**Band gaps across a set of crystals that contain selenium**

Using GPAW with PBE0@PBE, the band gaps were calculated for 12 crystals that contain selenium. The table below shows what came out. The atomic positions and cell shapes come from an earlier relaxation with rev-vdW-DF2. The mean atomic mass is given for reference. It follows from the formula and is not something the calculations produce.

| crystal | structure | mean atomic mass (u) | band gap (eV) |
|---|---|---|---|
| CdPSe3 | R-3 | 76.1 | 2.7 |
| MoSe2 | P6_3/mmc | 84.6 | 2.0 |
| MoTeSe | P6_3mc | 100.8 | 1.7 |
| Pb4TeSeS2 | Pmm2 | 137.4 | 1.1 |
| GeBiSbSe4 | Cm | 102.8 | 0.7 |
| Sn2SeS | Pmc2_1 | 87.1 | 1.7 |
| BiSbTe2Se | R3m | 133.0 | 0.5 |
| SnSeS | P-3m1 | 76.6 | 2.1 |
| WMo2Se2S4 | P3m1 | 73.5 | 1.9 |
| Pb3SeO6 | P2_1/m | 79.7 | 4.0 |
| Mo2TeSe3 | P3m1 | 92.7 | 1.8 |
| ZrSeS | P-3m1 | 67.4 | 2.1 |

Among these crystals, the band gap is largest for Pb3SeO6, where it reaches 4.0 eV. It is smallest for BiSbTe2Se, at 0.5 eV. There is a tendency in the table: where the mean atomic mass is higher, the band gap is usually smaller. It is a tendency, not a strict law, so some crystals may not follow it.

We can see an exception when we compare Pb3SeO6 with WMo2Se2S4. Pb3SeO6 has the higher mean atomic mass (79.7 u against 73.5 u), and yet its band gap of 4.0 eV is larger than the 1.9 eV of WMo2Se2S4. If we pick out the 4 crystals that contain tellurium, their mean band gap comes to 1.3 eV. The others have a mean band gap of 2.1 eV.